# Calculated band gap, formation energy and volume per atom of crystals that contain chlorine

Below are 10 crystals that contain chlorine with their band gap, formation energy and volume per atom. Each value was computed in VASP 6.6.1 at the PBE level.

| crystal | structure | band gap (eV) | formation energy (eV/atom) | volume per atom (Å³) |
|---|---|---|---|---|
| Li2H2NCl | Pm | 2.862 | -0.6728 | 10.577 |
| Ni3Sn2PCl | R3m | 0.000 | -0.2758 | 16.966 |
| Ga3Ni3P4Cl4 | Imm2 | 0.000 | -0.3852 | 18.505 |
| Na2Ta2P3Cl3 | Amm2 | 0.000 | -0.5276 | 20.824 |
| CsClO3 | Pmn2_1 | 5.343 | -0.7631 | 21.294 |
| TiBrCl | P4/nmm | 0.872 | -1.0286 | 22.598 |
| Cd2SbCl | R-3m | 0.000 | -0.2859 | 27.772 |
| Cs2CdCl3F | I4mm | 3.284 | -1.8390 | 33.126 |
| RbCl | rock salt | 4.832 | -1.9747 | 37.586 |
| Cs2SnI5Cl | I4mm | 0.435 | -1.1271 | 46.916 |

- In most cases, where the formation energy is higher, the band gap is smaller.
- The trend fails for Li2H2NCl against Cs2SnI5Cl. Formation energy: -0.6728 eV/atom and -1.1271 eV/atom. Band gap: 2.862 eV and 0.435 eV. The band gap of Li2H2NCl is larger despite the higher formation energy.
- One more exception concerns CsClO3 and Cs2CdCl3F. The formation energy is -0.7631 eV/atom for CsClO3 and -1.8390 eV/atom for Cs2CdCl3F, so it is higher for CsClO3. The band gap is 5.343 eV for CsClO3 and 3.284 eV for Cs2CdCl3F. So CsClO3 has the larger band gap here as well.